**Computed distance to the site's neighbours and density of states near the Fermi level: point defects in crystals that contain tin**

We calculated the distance to the site's neighbours and density of states near the Fermi level for 7 point defects in crystals that contain tin and collected the results in the table below. The method was PBEsol, and the program was the unnamed code.

```json
[
  {"crystal": "Au5Sn", "crystal structure": "R32", "defect": "In-doped, cell of 24 atoms", "mean distance to neighbours (Å)": 2.9691, "DOS within 0.4 eV of the Fermi level (states/eV per atom)": 0.28},
  {"crystal": "Ge2Sn3", "crystal structure": "Cm", "defect": "25% Si", "mean distance to neighbours (Å)": 2.9000, "DOS within 0.4 eV of the Fermi level (states/eV per atom)": 0.45},
  {"crystal": "Sn", "crystal structure": "diamond", "defect": "6.25% Al", "mean distance to neighbours (Å)": 2.6835, "DOS within 0.4 eV of the Fermi level (states/eV per atom)": 0.20},
  {"crystal": "SiGe2Sn", "crystal structure": "P3m1", "defect": "Sb-doped, cell of 32 atoms", "mean distance to neighbours (Å)": 2.6659, "DOS within 0.4 eV of the Fermi level (states/eV per atom)": 0.25},
  {"crystal": "Si4Ge5Sn", "crystal structure": "R3m", "defect": "Ga-doped, cell of 40 atoms", "mean distance to neighbours (Å)": 2.4227, "DOS within 0.4 eV of the Fermi level (states/eV per atom)": 0.09},
  {"crystal": "CuSn3O4", "crystal structure": "–", "defect": "6.25% As, sheet", "mean distance to neighbours (Å)": 2.2875, "DOS within 0.4 eV of the Fermi level (states/eV per atom)": 0.25},
  {"crystal": "Si3Ge3SnC", "crystal structure": "Pmm2", "defect": "B-doped, cell of 32 atoms", "mean distance to neighbours (Å)": 2.0793, "DOS within 0.4 eV of the Fermi level (states/eV per atom)": 0.15}
]
```

Next we compared the distance to the site's neighbours with the density of states near the Fermi level. Crystals with a larger distance to the site's neighbours mostly had a higher density of states near the Fermi level as well, though not in every case. The trend breaks for Sn with 6.25% Al and CuSn3O4 with 6.25% As. Although the distance to the site's neighbours of Sn with 6.25% Al is larger (2.6835 Å, compared with 2.2875 Å for CuSn3O4 with 6.25% As), the density of states near the Fermi level of Sn with 6.25% Al is lower (0.20 states/eV per atom, compared with 0.25 states/eV per atom). Of all the crystals, Ge2Sn3 with 25% Si had the highest density of states near the Fermi level (0.45 states/eV per atom), while Ga-doped Si4Ge5Sn had the lowest (0.09 states/eV per atom).